The table holds maximum zone-centre phonon frequency without LO shift and band gap for 9 crystals of space group R-3m that contain oxygen. The values come from PBEsol calculations run in CP2K.

```
crystal,"max. phonon at Γ, no LO shift (cm⁻¹)",band gap (eV)
LiScO2,787,3.7
InCuO2,655,0.2
LiCrO2,561,1.2
LiCoO2,581,1.0
SnSiO4,1166,2.5
CrAuO2,621,0.5
ScAuO2,660,1.7
CoAgO2,542,0.0
NbBiO2,509,0.0
```

Crystals with a larger band gap mostly have a higher maximum zone-centre phonon frequency without LO shift as well. LiCrO2 and InCuO2 do not fit. The band gap is larger for LiCrO2 (1.2 eV against 0.2 eV), while the maximum zone-centre phonon frequency without LO shift of LiCrO2 is lower (561 cm⁻¹ against 655 cm⁻¹). For the 3 crystals that contain lithium, the mean band gap is 2.0 eV, against 0.8 eV for the others.